Computed longitudinal speed of sound and Young's modulus of crystals that contain scandium

The table lists the longitudinal speed of sound and Young's modulus of 12 crystals that contain scandium. All values were calculated with PET-OMat-S in UPET 0.3.1.

| crystal | structure | longitudinal speed of sound (km/s) | Young's modulus (GPa) |
|---|---|---|---|
| Sc3HfRu8 | R3m | 5.296 | 137.87 |
| Sc4AlGa3N8 | P3m1 | 7.468 | 167.64 |
| Lu3ScOs8 | P3m1 | 4.240 | 162.93 |
| Y6ScAlN8 | C2/m | 7.401 | 257.04 |
| LuSc3Os8 | P3m1 | 4.572 | 169.46 |
| ScAl2B5N8 | Cm | 10.777 | 297.77 |
| ScAlIn2N4 | Cm | 6.458 | 158.45 |
| ScInN2 | P2/m | 7.015 | 254.33 |
| Sc2Au2GeSn | P-4m2 | 3.997 | 98.37 |
| NaScZn4P4 | P2/m | 5.538 | 108.32 |
| Sc2AlRu | P4/mmm | 5.891 | 136.58 |
| YScIn2N4 | Fmmm | 6.508 | 229.17 |

The Young's modulus is highest for ScAl2B5N8 and lowest for Sc2Au2GeSn. The values are 297.77 GPa and 98.37 GPa. As a rule of thumb, a higher longitudinal speed of sound comes with a higher Young's modulus in this table. Some crystals do not follow it. One exception is ScAlIn2N4. It has a higher longitudinal speed of sound than LuSc3Os8 (6.458 km/s against 4.572 km/s), but its Young's modulus is lower (158.45 GPa against 169.46 GPa). The longitudinal speed of sound is almost equal for Sc4AlGa3N8 and Y6ScAlN8, at 7.468 km/s and 7.401 km/s. The Young's modulus is not: 167.64 GPa for Sc4AlGa3N8, 257.04 GPa for Y6ScAlN8. Mean Young's modulus: 227.40 GPa for the 6 crystals that contain nitrogen, 135.59 GPa for the others.